This table holds calculated volume per atom and density for 13 crystals that contain indium. I ran the calculations in VASP 6.6.1 at the PBE level. The column with the mean atomic mass is taken from the formula, not from the calculations.

| crystal | volume per atom (Å³) | density (g/cm³) | mean atomic mass (u) |
|---|---|---|---|
| InSn (P4/mmm) | 27.782 | 7.0 | 116.76 |
| InCu2AuSn2 (I4mm) | 20.289 | 9.2 | 112.72 |
| In3NiCu (P3m1) | 19.041 | 8.1 | 93.34 |
| GaIn5As4P2 (Pm) | 27.546 | 5.1 | 83.79 |
| GaInSbN (Cm) | 20.765 | 6.4 | 80.08 |
| AlIn3Ni2Cu2 (I4mm) | 15.598 | 8.2 | 76.99 |
| InB5Sb5As (Cm) | 19.971 | 5.9 | 71.05 |
| AlIn4AsP4 (Cm) | 25.767 | 4.4 | 68.51 |
| Ga2In3BN6 (P3m1) | 12.970 | 6.2 | 48.23 |
| V3In3N8 (Pm) | 14.969 | 4.8 | 43.52 |
| AlGa3InN5 (P1) | 12.288 | 5.7 | 42.10 |
| InHF2 (P4/mmm) | 16.886 | 3.8 | 38.46 |
| Al3InN4 (P-6m2) | 11.578 | 4.5 | 31.47 |

As a rule, the mean atomic mass and the volume per atom rise together in this table, though not in every case. One deviation concerns In3NiCu and AlIn4AsP4: with 93.34 u against 68.51 u, In3NiCu has the higher mean atomic mass, yet its volume per atom, 19.041 Å³, is smaller than the 25.767 Å³ of AlIn4AsP4. I find another exception in Ga2In3BN6 versus InHF2. The mean atomic mass is higher for Ga2In3BN6, 48.23 u against 38.46 u, but the volume per atom of Ga2In3BN6 (12.970 Å³) is smaller than that of InHF2 (16.886 Å³). The 3 crystals that contain arsenic have a mean volume per atom of 24.428 Å³, the others one of 17.217 Å³.